## Table of minimum direct gaps for crystals that contain hafnium

For 15 crystals that contain hafnium, we calculated the minimum direct gaps with r2SCAN, using VASP, and collect the results in the following table. Before these calculations, the structures were relaxed with a different method, LDA. The mean atomic mass is given for reference. It depends only on the formula and was not computed.

```
crystal,mean atomic mass (u),minimum direct gap (eV)
ZrHfSiGeO8 (I-4m2),42,5.77
Y2HfSiO7 (Cm),45,5.48
MgHf2ZnO6 (R3),54,5.29
HfO2 (Pca2_1),70,5.25
HfO2 (fluorite),70,4.45
ZrHfO4 (P2_1/c),56,4.34
Zr2HfO6 (P-3m1),51,4.34
SrHf2PbO6 (P4/mmm),75,3.89
HfSn2Pb3O9 (Cmmm),79,3.20
HfSnPb2O6 (P4/mmm),81,3.02
Ba2HfTiO6 (P4/mmm),60,2.96
HfSiO4 (Cmmm),45,2.51
Hf2GeN4 (P2_1/m),69,2.03
HfSi7C8 (P3m1),29,1.58
HfWO5 (Pmn2_1),63,1.07
```

The minimum direct gap ranges from 1.07 eV for HfWO5 to 5.77 eV for ZrHfSiGeO8. We find no clear connection between the minimum direct gap and the mean atomic mass for these crystals. For the 3 crystals that contain zirconium, the mean minimum direct gap comes to 4.82 eV. The other crystals give a mean of 3.39 eV.